The table reports minimum direct gap and formation energy for 14 crystals of space group C2/m. These values were not measured but calculated, with r2SCAN in VASP. The column of mean atomic masses is given by the formula of each crystal rather than by the calculations.

```
crystal      minimum direct gap (eV)  formation energy (eV/atom)  mean atomic mass (u)
BeSn2Pb3Te6                     0.38                     -0.2832                   136
SnPb3Se4                        0.35                     -0.6107                   132
Pb7SeS6                         0.69                     -0.6749                   123
Ba2TaBiO6                       2.89                     -2.8090                    76
MoPb2O5                         3.30                     -1.8373                    74
ZrHfSn2S8                       0.75                     -1.0944                    64
GaInAg2O4                       1.27                     -1.3330                    58
Cd3SiGe2N6                      1.73                      0.0792                    50
LuScGa6N8                       0.40                     -0.6140                    47
NaCu7O4                         1.07                     -0.6330                    44
Mg2HgC3N6                       2.11                     -0.3912                    31
ScAl3Ga2N6                      3.52                     -1.1429                    29
Si3GeO8                         4.82                     -2.6379                    24
Na2CO3                          4.96                     -1.9119                    18
```

The formation energy is highest for Cd3SiGe2N6 (0.0792 eV/atom) and lowest for Ba2TaBiO6 (-2.8090 eV/atom). In most cases, the formation energy is lower where the minimum direct gap is larger. An exception to this tendency is provided by Cd3SiGe2N6 and Pb7SeS6: Cd3SiGe2N6 has the larger minimum direct gap of the two (1.73 eV against 0.69 eV), yet its formation energy (0.0792 eV/atom) is higher than that of Pb7SeS6 (-0.6749 eV/atom). For the remaining crystals the mean formation energy is -0.5915 eV/atom, whereas for the 6 crystals that contain oxygen it is -1.8603 eV/atom.